Computed values of formation energy and elastic constant C44 for crystals of space group I4/m

My calculations with PBEsol in VASP gave the formation energy and elastic constant C44 of the 8 crystals of space group I4/m shown in the table.

```
crystal	formation energy (eV/atom)	C44 (GPa)
Sr2HfTiO6	-3.387	61.84
Ba2HfPbO6	-2.673	20.77
Cs5Br4Cl	-1.921	3.13
Sc4GaN5	-1.664	160.35
ScAu4	-0.585	74.05
Pt4Mo	-0.290	162.60
NbNi4	-0.231	118.39
Ni4Re	-0.075	178.70
```

As far as I can see, the elastic constant C44 tends to be higher where the formation energy is higher, with some exceptions. An example that breaks the pattern is Cs5Br4Cl compared with Sr2HfTiO6. Its formation energy (-1.921 eV/atom) is higher than that of Sr2HfTiO6 (-3.387 eV/atom), and still its elastic constant C44 (3.13 GPa) is lower than the 61.84 GPa of Sr2HfTiO6. The formation energy ranges from -3.387 eV/atom for Sr2HfTiO6 to -0.075 eV/atom for Ni4Re.